# Exercise: maximum atomic spin moment, mean nearest-neighbour distance and density for crystals that contain boron

This exercise uses 11 crystals that contain boron. Their maximum atomic spin moment, mean nearest-neighbour distance and density come from calculations with PBE in Quantum ESPRESSO.

```
crystal    structure  max. spin moment of an atom (μB)  mean nearest-neighbour distance (Å)  density (g/cm³)
Mg3FeB8         Cmmm                               1.8                                1.956              3.3
CrB2          P6/mmm                               1.1                                1.901              5.3
CoBC           P-6m2                               1.6                                1.848              5.8
FeB             Cmcm                               1.5                                1.970              6.9
Cr4FeCoB4       P4/m                               1.6                                2.025              6.9
FeCoB2        Pmc2_1                               1.1                                1.958              7.2
Mn3CoB2         Fmm2                               1.2                                2.128              7.7
Co3B           P-3m1                               1.8                                2.125              8.1
FeMoB           Fmmm                               1.9                                2.276              8.3
Fe2Co21B6      Fm-3m                               2.8                                2.108              8.3
FeCo2SnB      P4/mmm                               1.0                                2.099              8.6
```

As a rule, the density is higher in the crystals whose mean nearest-neighbour distance is larger. The rule is not strict. The trend fails for Mn3CoB2 and FeCo2SnB. Their mean nearest-neighbour distance values are 2.128 Å and 2.099 Å. Their density values are 7.7 g/cm³ and 8.6 g/cm³. The density of Mn3CoB2 is lower, although its mean nearest-neighbour distance is larger. Compare Mg3FeB8 with FeCoB2. The mean nearest-neighbour distance is almost equal, 1.956 Å and 1.958 Å. But the density is 3.3 g/cm³ for Mg3FeB8 and 7.2 g/cm³ for FeCoB2.